Listed below are the calculated formation energy and volume per atom of 11 crystals of space group Amm2 that contain phosphorus. The calculations were done with SevenNet-0 in SevenNet 0.13.0. Unlike the other columns, the mean atomic mass does not come from the calculations but simply from the formula.

| crystal | formation energy (eV/atom) | mean atomic mass (u) | volume per atom (Å³) |
|---|---|---|---|
| CdSnP2 | −0.07 | 73 | 26.49 |
| TaNbMoP3 | −0.84 | 77 | 15.46 |
| La2Pd4As3P | −0.95 | 96 | 19.50 |
| Sr2Pd4BiAsP2 | −0.76 | 95 | 21.08 |
| FeNi2MoP2 | −0.56 | 55 | 11.77 |
| In4SbP3 | −0.15 | 84 | 28.85 |
| Al2GaBP3N | −0.45 | 30 | 15.91 |
| In8As5P3 | −0.22 | 87 | 28.26 |
| Al4Sb3P | −0.24 | 63 | 27.44 |
| Ga3InP4 | −0.35 | 56 | 22.21 |
| TaNbWP3 | −0.77 | 92 | 15.44 |

In most cases, a higher formation energy goes together with a larger volume per atom. FeNi2MoP2 is an exception to this trend: its formation energy is higher than that of La2Pd4As3P (−0.56 eV/atom against −0.95 eV/atom), yet its volume per atom is smaller (11.77 Å³ against 19.50 Å³). The volume per atom ranges from 11.77 Å³ for FeNi2MoP2 to 28.85 Å³ for In4SbP3. If the table is split into the 3 crystals that contain indium and the others, the mean volume per atom is 26.44 Å³ for the first group and 19.14 Å³ for the second. The calculations do not establish that every crystal listed can be made, and some of them exist only on paper.